## Band gap and mean nearest-neighbour distance of selected crystals that contain strontium

Using SIESTA at the PBEsol+D3 level, the band gap and mean nearest-neighbour distance were obtained for 19 crystals that contain strontium. They are listed below. The mean atomic mass is fixed by the formula and is not an output of the calculations.

| crystal | structure | band gap (eV) | mean nearest-neighbour distance (Å) | mean atomic mass (u) |
|---|---|---|---|---|
| Sr2AuSb | Heusler | 0.4 | 3.3514 | 123.49 |
| Sr2Au2AsP | P-6m2 | 0.0 | 2.7700 | 112.51 |
| SrBiIO2 | Cmcm | 2.6 | 2.5333 | 91.10 |
| SrSe | rock salt | 2.3 | 3.0860 | 83.30 |
| BaSrCd4P4 | C2/m | 0.9 | 2.7079 | 79.85 |
| SrCd2P2 | P-3m1 | 1.0 | 2.6951 | 74.88 |
| SrMgSe2 | R-3m | 2.4 | 2.8484 | 67.47 |
| BaSrCl4 | P4/mmm | 5.4 | 3.0349 | 61.12 |
| Sr2Sb2S3O2 | C2/m | 0.9 | 2.3367 | 60.77 |
| SrO | rock salt | 3.1 | 2.5510 | 51.81 |
| BaSrO4 | I422 | 2.3 | 1.8974 | 48.16 |
| BaSrO4 | Cmmm | 2.4 | 1.8588 | 48.16 |
| SrCaS2 | P4/mmm | 2.2 | 2.8933 | 47.95 |
| SrGaSiH | P3m1 | 0.2 | 2.0979 | 46.61 |
| SrF2 | fluorite | 6.9 | 2.4941 | 41.87 |
| SrSiO3 | cubic perovskite | 2.8 | 1.9767 | 32.74 |
| SrCaO4 | I422 | 2.5 | 1.8379 | 31.95 |
| SrCO3 | R-3c | 4.8 | 1.5397 | 29.53 |
| SrMgO4 | I422 | 2.4 | 1.8099 | 29.32 |

At 3.3514 Å, the mean nearest-neighbour distance of Sr2AuSb is the largest in the table. That of SrCO3, 1.5397 Å, is the smallest. On the whole, the mean nearest-neighbour distance is larger where the mean atomic mass is higher. SrBiIO2 and SrCaS2 go against this: SrBiIO2 has the higher mean atomic mass (91.10 u against 47.95 u), yet its mean nearest-neighbour distance is smaller (2.5333 Å against 2.8933 Å). The tendency also fails for BaSrO4 (I422) and SrF2. Although BaSrO4 (I422) has the higher mean atomic mass of the two (48.16 u, against 41.87 u for SrF2), its mean nearest-neighbour distance is smaller: 1.8974 Å as opposed to 2.4941 Å. The mean atomic mass hardly differs between BaSrO4 (I422) and SrCaS2 (48.16 u, 47.95 u), while the mean nearest-neighbour distance does: 1.8974 Å against 2.8933 Å.